We calculated the Fermi velocity and mean nearest-neighbour distance of 11 crystals that contain copper with PBE+D4, using CP2K 2026.2, and the results are listed below.

| crystal | mean Fermi velocity (×10⁵ m/s) | mean nearest-neighbour distance (Å) |
|---|---|---|
| CuO (P4_2/mmc) | 3.04 | 1.95 |
| Cu2IN (C2) | 3.23 | 2.05 |
| Cu2BrN (P-4m2) | 4.31 | 2.09 |
| CuBiO2 (P4mm) | 5.32 | 2.13 |
| CuS (P4_2/mmc) | 6.28 | 2.29 |
| CuSe (zinc blende) | 5.24 | 2.36 |
| CuSe (P4_2/mmc) | 7.39 | 2.41 |
| Li2CuAs (Heusler) | 5.93 | 2.57 |
| ZnCu (R-3m) | 11.52 | 2.59 |
| Al2CuAg (Pmm2) | 8.53 | 2.65 |
| InCuTe2 (C2/m) | 6.08 | 2.84 |

InCuTe2 comes out on top in mean nearest-neighbour distance, at 2.84 Å, while CuO sits at the bottom with 1.95 Å. Crystals with a higher Fermi velocity tend to have a larger mean nearest-neighbour distance as well, though not in every case. Not every pair follows this. For CuS the Fermi velocity is 6.28 ×10⁵ m/s and the mean nearest-neighbour distance is 2.29 Å. For Li2CuAs they are 5.93 ×10⁵ m/s and 2.57 Å. So the higher Fermi velocity here comes with the smaller mean nearest-neighbour distance. In the series CuO 1.95 Å, CuS 2.29 Å, CuSe (P4_2/mmc) 2.41 Å, only one element changes, moving down a group, and the mean nearest-neighbour distance increases every time.